**Calculated elastic constant C33, mean nearest-neighbour distance and elastic constant C44: crystals of space group P3m1**

Calculated elastic constant C33, mean nearest-neighbour distance and elastic constant C44 of 11 crystals of space group P3m1 are given below. Method: EAM. Program: LAMMPS 22 Jul 2025.

| crystal | C33 (GPa) | mean nearest-neighbour distance (Å) | C44 (GPa) |
|---|---|---|---|
| NiCuMo | 169 | 2.60 | 23.2 |
| AlCuAg | 192 | 2.72 | 32.8 |
| CoCu5Ag2 | 213 | 2.58 | 25.8 |
| Zr2Ta | 214 | 2.95 | 37.0 |
| Co5Ag6Au | 217 | 2.64 | 38.4 |
| Fe2CoNi | 261 | 2.52 | 39.1 |
| CoNi2Cu2Pt | 266 | 2.51 | 51.2 |
| Co5Ni4Ag | 267 | 2.50 | 46.9 |
| FeCo3Pt2 | 298 | 2.53 | 54.8 |
| Co2Ni3Pd | 299 | 2.50 | 56.0 |
| FeCo4Ni | 318 | 2.50 | 54.5 |

As a tendency, elastic constant C44 is higher in crystals whose elastic constant C33 is higher. One exception: CoCu5Ag2, with elastic constant C33 213 GPa, has an elastic constant C44 of 25.8 GPa, while AlCuAg, with elastic constant C33 192 GPa, has 32.8 GPa. So CoCu5Ag2 has the higher elastic constant C33 but its elastic constant C44 is lower. The highest elastic constant C44 belongs to Co2Ni3Pd, at 56.0 GPa. The lowest belongs to NiCuMo, at 23.2 GPa. Of the crystals listed, 8 contain cobalt. Their mean elastic constant C44 is 45.8 GPa, against 31.0 GPa for the others.